For 11 crystals that contain phosphorus, the minimum optical phonon frequency, volume per atom and elastic constant C44 were calculated with PBEsol, using the unnamed plane-wave code, and are collected in the following table.

```
crystal              min. optical phonon at Γ (cm⁻¹)  volume per atom (Å³)  C44 (GPa)
In2AsP (R-3m)                                   97.5                  21.4      45.84
Hf4BiAsP2 (P-6m2)                               76.1                  19.5     123.71
In5As3P2 (R3m)                                  32.0                  27.0      24.95
Al3PN2 (P3m1)                                  114.1                  13.2      47.05
Ti2V2Si4As3P (I4mm)                            132.6                  14.4     107.43
TaVMoP3 (P-6)                                  174.4                  14.2     203.73
Al3GaInP5 (R3m)                                 50.2                  21.3      38.24
Sn3P4 (P6_3/m)                                -150.2                  28.8      11.75
Sr2Au2AsP (P-6m2)                               56.0                  23.3      31.46
In3AsPN (P3m1)                                  37.0                  22.7      24.72
Al6SbAs3P2 (P3m1)                               39.3                  23.0      30.10
```

Of all crystals listed, Sn3P4 has the largest volume per atom, at 28.8 Å³, and Al3PN2 the smallest, at 13.2 Å³. A tendency can be seen for the minimum optical phonon frequency to be lower where the volume per atom is larger. An exception is seen with Sr2Au2AsP and In3AsPN: Sr2Au2AsP has the larger volume per atom (23.3 Å³ against 22.7 Å³), yet its minimum optical phonon frequency (56.0 cm⁻¹) is higher than that of In3AsPN (37.0 cm⁻¹). In the table of phonon frequencies, a negative value should be read as an imaginary frequency. Where one appears, the structure is not stable in the form that was computed.